Here we look at 6 crystals of space group I4/mmm. The table shows their degree of spin polarisation near the Fermi level, net spin moment per atom, volume per atom and maximum zone-centre phonon frequency without LO shift. We calculated these values with PBEsol, using the unnamed plane-wave code.

```
crystal	degree of spin polarisation (%)	net moment per atom (μB)	volume per atom (Å³)	max. phonon at Γ, no LO shift (cm⁻¹)
VPb2O4	86.60	0.14	13.3	525
Ba2MnCu2Se2O2	78.53	0.47	17.9	412
Ba2Fe2Se2Cl2O	69.30	0.89	21.2	276
Fe4Pt	44.49	2.19	12.1	289
Al2Ni5Pd	40.31	0.17	11.5	360
CsCr2P2	25.56	0.89	22.3	404
```

Now compare the net spin moment per atom with the maximum zone-centre phonon frequency without LO shift. Crystals with a larger net spin moment per atom mostly have a lower maximum zone-centre phonon frequency without LO shift. This is a tendency, not a strict rule. Here is one exception. The net spin moment per atom of Ba2MnCu2Se2O2 is 0.47 μB, and that of Al2Ni5Pd is 0.17 μB. So Ba2MnCu2Se2O2 has the larger net spin moment per atom. But the maximum zone-centre phonon frequency without LO shift of Ba2MnCu2Se2O2 is higher: 412 cm⁻¹, compared with 360 cm⁻¹ for Al2Ni5Pd. The maximum zone-centre phonon frequency without LO shift is highest for VPb2O4. Its value is 525 cm⁻¹. The maximum zone-centre phonon frequency without LO shift is lowest for Ba2Fe2Se2Cl2O. Its value is 276 cm⁻¹.